The maximum atomic spin moment and gap between filled and empty levels of point defects in crystals that contain arsenic

This table brings together 8 point defects in crystals that contain arsenic and reports their maximum atomic spin moment and gap between filled and empty levels, which we compute with PBE0 in VASP. Before these calculations, the crystal structures had been relaxed with r2SCAN.

| crystal | crystal structure | defect | max. spin moment of an atom (μB) | gap between filled and empty levels (eV) |
|---|---|---|---|---|
| BaZnAsF | P4/nmm | Zn vacancy, cell of 31 atoms | 0.00 | 0.000 |
| In5SbAs3P | Cm | As vacancy (site 2 of 3), cell of 29 atoms | 0.06 | 0.690 |
| Tl3AsSe3 | R3m | Se-on-As antisite, cell of 28 atoms | 0.12 | 1.103 |
| Al3Ga3Bi2As4 | Cm | Ga-on-As antisite (site 2 of 2), cell of 48 atoms | 0.17 | 0.667 |
| Al3Sb2As | Imm2 | Al vacancy (next to 1 As and 3 Sb), cell of 29 atoms | 0.23 | 0.809 |
| Al4GaInAs6 | C222 | Sn-doped, cell of 24 atoms | 0.35 | 0.000 |
| Ca2AsI | P3m1 | 11.1% Sn | 0.41 | 1.591 |
| Al4BAs5 | R3m | Ti-doped, cell of 30 atoms | 0.68 | 0.382 |

In this set, the gap between filled and empty levels does not follow the maximum atomic spin moment in any recognizable way.